### Band gap and volume per atom of crystals of space group Imm2 that contain oxygen

The following table gives calculated band gap and volume per atom for 6 crystals of space group Imm2 that contain oxygen. The calculations used PBE and were carried out with Quantum ESPRESSO.

| crystal | band gap (eV) | volume per atom (Å³) |
|---|---|---|
| Sr2RhS2O2 | 0.0 | 18.691 |
| BaSrZr2O6 | 3.5 | 14.668 |
| BaHfAl2O6 | 3.9 | 11.283 |
| SrHfAl2O6 | 4.2 | 10.634 |
| CaHfAl2O6 | 4.3 | 10.248 |
| MgHfAl2O6 | 4.0 | 9.816 |

CaHfAl2O6 shows the largest band gap in the set, 4.3 eV, while Sr2RhS2O2 shows the smallest, 0.0 eV. A larger volume per atom goes, for most of the crystals, with a smaller band gap. One case that departs from this is SrHfAl2O6, whose volume per atom of 10.634 Å³ exceeds the 9.816 Å³ of MgHfAl2O6, while its band gap of 4.2 eV is larger than the 4.0 eV of MgHfAl2O6. The 3 crystals that contain strontium have a mean band gap of 2.6 eV, compared with 4.1 eV for the others.

The data set includes crystals that exist only on paper. Whether each of them can be made is not something these calculations reveal.